### Outward shift of the neighbours and maximum shift of a host atom for a set of molybdenum vacancies

This table holds the outward shift of the neighbours and maximum shift of a host atom that I calculated for 11 molybdenum vacancies. The calculations were done with r2SCAN+rVV10 in the unnamed plane-wave code.

| crystal | crystal structure | defect | mean outward shift of neighbours (Å) | max. shift of a host atom (Å) |
|---|---|---|---|---|
| MoTe2 | R3m | Mo vacancy, cell of 35 atoms | -0.157 | 0.30 |
| V2Mo2Te7Se | P3m1 | Mo vacancy (site 1 of 2), cell of 35 atoms | -0.084 | 0.09 |
| TaMoSe4 | Cm | Mo vacancy, cell of 35 atoms | -0.171 | 0.49 |
| Al5Mo | R-3c | Mo vacancy, cell of 47 atoms | -0.003 | 0.08 |
| MoP | WC type | Mo vacancy, cell of 35 atoms | -0.037 | 0.05 |
| MoS2 | P6_3/mmc | Mo vacancy, cell of 23 atoms | 0.005 | 0.05 |
| MoO3 | P2_1/m | Mo vacancy, cell of 31 atoms | -0.562 | 1.73 |
| TiMo8 | I4/mmm | Mo vacancy (next to 6 Mo and 2 Ti), cell of 26 atoms | -0.031 | 0.09 |
| ReMo3Te8 | Pmm2 | Mo vacancy (site 3 of 3), cell of 23 atoms | -0.070 | 0.23 |
| WMo2Te4Se2 | P-6m2 | Mo vacancy, cell of 35 atoms | -0.078 | 0.25 |
| CoMoTeO6 | – | Mo vacancy, sheet, cell of 35 atoms | -0.149 | 1.79 |

On the whole, a larger maximum shift of a host atom goes with a smaller outward shift of the neighbours in this table. This does not hold for the Mo vacancy in CoMoTeO6 and the Mo vacancy in TaMoSe4. Although the Mo vacancy in CoMoTeO6 has the larger maximum shift of a host atom (1.79 Å against 0.49 Å), its outward shift of the neighbours of -0.149 Å is larger than that of the Mo vacancy in TaMoSe4, -0.171 Å.